**Table of densities for crystals of space group Pbcm**

For 9 crystals of space group Pbcm, the densities were calculated at the PBEsol level using VASP 6.6.1. The results are collected in the following table. The mean atomic mass is not a result of the calculations. It follows directly from the chemical formula.

| crystal | density (g/cm³) | mean atomic mass (u) |
|---|---|---|
| NaCSN | 1.93 | 20 |
| KCSN | 1.97 | 24 |
| RbC2N3 | 2.35 | 25 |
| RbCSN | 2.62 | 36 |
| Mn4BC | 8.01 | 40 |
| CsCSN | 3.07 | 48 |
| VTlO3 | 6.19 | 61 |
| AlAg | 6.93 | 67 |
| NbTlO3 | 6.53 | 69 |

The density is highest for Mn4BC and lowest for NaCSN, at 8.01 g/cm³ and 1.93 g/cm³ respectively. As a rule, though not without exception, a crystal with a higher mean atomic mass also has a higher density.

Compare VTlO3 and Mn4BC: the mean atomic mass is 61 u for VTlO3 and 40 u for Mn4BC, so VTlO3 has the higher mean atomic mass. Its density, however, is lower: 6.19 g/cm³ against 8.01 g/cm³. VTlO3 is less dense than Mn4BC even though its atoms are heavier. The reason is the volume per atom, 16.3 Å³ for VTlO3 and 8.4 Å³ for Mn4BC. Since density is mass over volume per atom, the larger volume decides the comparison. For the 5 entries that contain nitrogen, the density averages 2.39 g/cm³. For all other entries it averages 6.92 g/cm³. Consider NaCSN 1.93 g/cm³, KCSN 1.97 g/cm³, RbCSN 2.62 g/cm³, CsCSN 3.07 g/cm³. Only one element is exchanged, each time for the next one down the group, and the density rises every time.